**Crystals of space group I4/mmm that contain hydrogen: calculated lattice parameter a, band gap and density**

This table records the calculated lattice parameter a, band gap and density for 11 crystals of space group I4/mmm that contain hydrogen. All calculations were done with PBEsol in SIESTA.

| crystal | a (Å) | band gap (eV) | density (g/cm³) |
|---|---|---|---|
| K2CaH4 | 4.361 | 3.21 | 1.52 |
| K2MgH4 | 4.018 | 3.33 | 1.63 |
| K2ZnH4 | 3.883 | 1.32 | 2.49 |
| Ca2ZnH6 | 3.708 | 0.46 | 2.87 |
| K2CdH4 | 4.077 | 1.06 | 2.89 |
| Ca2CdH6 | 3.918 | 0.00 | 3.35 |
| TiH2 | 3.176 | 0.00 | 3.96 |
| Ca2HgH6 | 3.948 | 0.00 | 4.85 |
| CrH2 | 2.870 | 0.00 | 5.26 |
| ZrH2 | 3.517 | 0.00 | 5.76 |
| HfH2 | 3.468 | 0.00 | 11.75 |

A higher density tended to go with a smaller lattice parameter a in this set. Against this tendency, Ca2HgH6 had a higher density than Ca2ZnH6 (4.85 g/cm³ against 2.87 g/cm³) but a lattice parameter a that was larger (3.948 Å against 3.708 Å). Another exception was found for K2CdH4 and K2ZnH4. Although the density of K2CdH4 was higher (2.89 g/cm³, compared with 2.49 g/cm³ for K2ZnH4), its lattice parameter a of 4.077 Å was larger than the 3.883 Å of K2ZnH4. Along the series Ca2ZnH6 3.708 Å, Ca2CdH6 3.918 Å, Ca2HgH6 3.948 Å, in which one element moved down its group while the rest stayed the same, every step raised the lattice parameter a. The lattice parameter a ranged from 2.870 Å for CrH2 to 4.361 Å for K2CaH4, so these two crystals had the smallest and the largest lattice parameter a in the set. A mean lattice parameter a of 4.085 Å was found for the 4 crystals that contain potassium, and one of 3.515 Å for all others.